Crystals that contain sulfur: band gaps

The table lists the band gaps of 12 crystals that contain sulfur, calculated with r2SCAN in VASP. Before these calculations, the structures were relaxed with PBEsol. Mean atomic masses are obtained from the formulas, independently of any calculation.

```
crystal	structure	mean atomic mass (u)	band gap (eV)
Mg3Se2S	Cmc2_1	43.8	3.6
Hf2SN2	Immm	83.4	2.5
MgCd4S5	I-4m2	63.4	1.9
SrAgSF	P4/nmm	61.6	1.8
BaHfS3	I4/mcm	82.4	1.6
Zn3HgSe2S2	Amm2	77.3	1.3
WMoS6	P2_1	59.0	1.2
Cr3Ag2TeSe4S2	P3	73.3	0.0
Nb4S5O5	P-1	43.7	0.0
CdHg2SnTe2S2	P4/mmm	119.0	0.0
Bi2P2Te2S	P2/m	109.6	0.0
CdGeS2	Pm	62.3	0.0
```

Mg3Se2S and Nb4S5O5 have nearly the same mean atomic mass (43.8 u and 43.7 u) but clearly different values of band gap (3.6 eV and 0.0 eV). No clear connection between the mean atomic mass and the band gap can be seen here. Of the crystals in the table, 3 contain tellurium. Their mean band gap is 0.0 eV, against 1.5 eV for the remaining ones.